## Computed density and mean nearest-neighbour distance across crystals of space group Pnma

Here are 11 crystals of space group Pnma, with their density and mean nearest-neighbour distance as calculated with MACE-MPA-0 using MACE. The mean atomic mass is not a result of the calculations. It follows directly from the chemical formula.

| crystal | density (g/cm³) | mean nearest-neighbour distance (Å) | mean atomic mass (u) |
|---|---|---|---|
| TlAgTe | 8.28 | 3.04 | 147 |
| MoGe2 | 8.27 | 2.61 | 80 |
| FeCo2B | 8.01 | 2.06 | 46 |
| TlAgS | 7.40 | 2.73 | 115 |
| Zr2N2O | 6.48 | 2.24 | 45 |
| BaI2 | 4.89 | 3.54 | 130 |
| BaZrS3 | 4.24 | 2.68 | 65 |
| Sr2Ge | 4.08 | 3.21 | 83 |
| CaSeO3 | 3.69 | 1.87 | 33 |
| SrCO3 | 3.64 | 1.56 | 30 |
| Ca2SiO4 | 2.88 | 1.85 | 25 |

Looking at mean nearest-neighbour distance alone, BaI2 leads with 3.54 Å, and SrCO3 trails with 1.56 Å. Where the mean nearest-neighbour distance is larger, the mean atomic mass is mostly higher too. Zr2N2O and FeCo2B go against this tendency. Zr2N2O has the larger mean nearest-neighbour distance (2.24 Å against 2.06 Å), yet its mean atomic mass is lower than that of FeCo2B: 45 u compared with 46 u. In mean nearest-neighbour distance, TlAgS and BaZrS3 hardly differ (2.73 Å and 2.68 Å), yet the mean atomic mass of TlAgS is 115 u while that of BaZrS3 is 65 u.